### A table of cohesive energies for crystals of two elements

For this exercise we take 12 crystals of two elements and tabulate their cohesive energies, values that were calculated with Hartree-Fock using VASP. The calculations were done on structures relaxed beforehand with a separate method, r2SCAN. Only the mean atomic mass does not stem from the calculations, since the formula already determines it.

```
crystal,mean atomic mass (u),cohesive energy (eV/atom)
SiO2 (rutile),20.0,4.22
MgO (wurtzite),20.2,3.57
AlN (wurtzite),20.5,3.87
CaF2 (Pnnm),26.0,4.15
AlP (wurtzite),29.0,2.67
K2O (antifluorite),31.4,1.15
SrO2 (I4/mmm),39.9,2.41
AlAs (wurtzite),51.0,2.31
Rb2O (antifluorite),62.3,0.93
GaAs (wurtzite),72.3,1.74
AlSb (wurtzite),74.4,1.86
BaSb (P-6m2),129.5,1.95
```

Broadly speaking, the crystals with a higher mean atomic mass are those with a lower cohesive energy, though the link is a tendency rather than a rule. BaSb and K2O go against this tendency. BaSb has the higher mean atomic mass (129.5 u against 31.4 u), yet its cohesive energy is higher: 1.95 eV/atom against 1.15 eV/atom. The series AlN 3.87 eV/atom, AlP 2.67 eV/atom, AlAs 2.31 eV/atom, AlSb 1.86 eV/atom replaces a single element by the next one down its group, and each step lowers the cohesive energy. The cohesive energy ranges from 0.93 eV/atom for Rb2O up to 4.22 eV/atom for SiO2.